The table lists the densities of states near the Fermi level of 6 crystals that contain indium, calculated with PBE in Quantum ESPRESSO 7.5. The geometries were taken from an earlier relaxation with PBE+D3(BJ). The mean atomic mass is not a calculated result but follows directly from the formula.

```
crystal            mean atomic mass (u)  DOS within 0.2 eV of the Fermi level (states/eV per atom)
InSe (rock salt)                  96.90                                                      0.493
ScIn2AsP2 (P-6m2)                 68.58                                                      0.125
ScIn2BiP2 (P-6m2)                 90.92                                                      0.599
InS (zinc blende)                 73.44                                                      0.585
In2CuBi2 (I4mm)                  142.23                                                      0.506
In2AuBi2 (I4mm)                  168.91                                                      0.527
```

Among these crystals, the density of states near the Fermi level is highest for ScIn2BiP2, at 0.599 states/eV per atom, and lowest for ScIn2AsP2, at 0.125 states/eV per atom. In this table, the mean atomic mass and the density of states near the Fermi level show no clear relation.